A table of crystals that contain potassium with their minimum direct gaps

The table covers 12 crystals that contain potassium. Its columns give the minimum direct gaps, computed with LDA in SIESTA 5.4.2. The calculations used structures already relaxed with a different method, PBEsol. Mean atomic mass comes from the chemical formula alone. No calculation was needed for it.

| crystal | structure | mean atomic mass (u) | minimum direct gap (eV) |
|---|---|---|---|
| K5AgTe3 | P-62m | 76.24 | 1.05 |
| K2NbBiO6 | R3 | 47.61 | 1.31 |
| K3TaNb2O9 | Cmmm | 41.87 | 1.86 |
| KInS2 | I-42d | 54.51 | 1.87 |
| K2GaAgF6 | Fm-3m | 36.98 | 1.91 |
| K2TaNbO6 | Pm | 44.80 | 2.04 |
| KNaTa2O6 | Amm2 | 52.00 | 2.19 |
| KLiO2 | P6_3/mmc | 19.51 | 2.67 |
| K3Ca2SbO6 | Fddd | 34.60 | 2.75 |
| KScZr2O6 | Amm2 | 36.25 | 3.68 |
| K3Na2Cl5 | Immm | 34.05 | 4.78 |
| CsKSiF6 | F-43m | 34.90 | 6.93 |

Compare the minimum direct gap with the mean atomic mass. In most cases the crystal whose minimum direct gap is larger has the lower mean atomic mass. KNaTa2O6 and K3TaNb2O9 break the pattern. With 2.19 eV against 1.86 eV, KNaTa2O6 has the larger minimum direct gap. Its mean atomic mass of 52.00 u is higher than the 41.87 u of K3TaNb2O9.

The same happens with CsKSiF6 and KLiO2. Of the two, CsKSiF6 has the larger minimum direct gap: 6.93 eV as against 2.67 eV. But the mean atomic mass of CsKSiF6 is higher than that of KLiO2, at 34.90 u as against 19.51 u. CsKSiF6 has the largest minimum direct gap in the table, at 6.93 eV. K5AgTe3 has the smallest minimum direct gap, at 1.05 eV.